The following table collects the calculated formation energy, mean nearest-neighbour distance and density of 12 crystals of space group I-4. The calculations were carried out in VASP at the HSE06 level. No calculation enters the mean atomic mass, which is given by the formula of each crystal.

| crystal | formation energy (eV/atom) | mean atomic mass (u) | mean nearest-neighbour distance (Å) | density (g/cm³) |
|---|---|---|---|---|
| ZnAgPO4 | -1.7737 | 38 | 1.72 | 4.540 |
| GeSnO4 | -1.5590 | 43 | 1.77 | 3.606 |
| Ca2SiSnP4 | -0.6314 | 44 | 2.43 | 3.022 |
| ZnAgAsO4 | -1.1854 | 45 | 1.83 | 4.860 |
| Sc2CuAgS4 | -1.3047 | 49 | 2.41 | 3.557 |
| ZnAgSbO4 | -1.0450 | 51 | 1.97 | 5.018 |
| ScInAg2S4 | -0.9075 | 63 | 2.49 | 4.246 |
| Ga4Ge2SeS | -0.3496 | 67 | 2.45 | 4.795 |
| CaMgPb2P4 | -0.2082 | 75 | 2.62 | 4.400 |
| BeCu2GeTe4 | -0.2828 | 90 | 2.50 | 5.821 |
| MgHgSn2As4 | -0.2425 | 95 | 2.62 | 5.660 |
| GaAuHg2Te4 | -0.2948 | 147 | 2.71 | 7.484 |

Of all crystals listed, GaAuHg2Te4 has the largest mean nearest-neighbour distance (2.71 Å) and ZnAgPO4 the smallest (1.72 Å). The mean atomic mass and the mean nearest-neighbour distance tend to rise together across the table. Of ZnAgSbO4 and Ca2SiSnP4, it is ZnAgSbO4 that has the higher mean atomic mass (51 u, against 44 u for Ca2SiSnP4). Its mean nearest-neighbour distance, however, is smaller: 1.97 Å against 2.43 Å.